# Calculated substitution energy, distance to the site's neighbours and maximum gap near the Fermi level for point defects in crystals that contain sulfur

For 8 point defects in crystals that contain sulfur, substitution energy, distance to the site's neighbours and maximum gap near the Fermi level were calculated with rev-vdW-DF2, using VASP 6.6.1. The results are collected below.

```
crystal,crystal structure,defect,substitution energy (eV),mean distance to neighbours (Å),max. gap near the Fermi level (eV)
WS2,P6_3/mmc,"As-doped, cell of 24 atoms",2.209,2.543,0.75
W4SeS7,P3m1,"Cl-doped, cell of 36 atoms",1.573,2.541,0.30
HfS2,CdI2 type,"Te-doped, cell of 27 atoms",1.561,2.863,0.72
Mo4Se7S,Pm,"Cl-doped, cell of 24 atoms",0.628,2.527,0.58
GeSb2S4,R3m,"B-doped, cell of 28 atoms",0.560,1.830,0.29
WMo3S8,Pmm2,"Se-doped, cell of 24 atoms",0.549,2.532,0.83
PtSnS4,P3m1,"Ga-doped, cell of 24 atoms",0.155,2.492,0.46
ZnCdHgS3,C2,"Li-doped, cell of 24 atoms",-0.158,2.497,0.88
```

In general, the substitution energy increases with the distance to the site's neighbours, though not in every case. Compare Li-doped ZnCdHgS3 and B-doped GeSb2S4. With 2.497 Å, the distance to the site's neighbours of Li-doped ZnCdHgS3 is larger than the 1.830 Å of B-doped GeSb2S4, yet its substitution energy, -0.158 eV, is lower than 0.560 eV. A mean substitution energy of 1.444 eV holds for the 3 crystals that contain tungsten. The rest average 0.549 eV. The defects are neutral, and their energies are for atoms exchanged with the pure elements.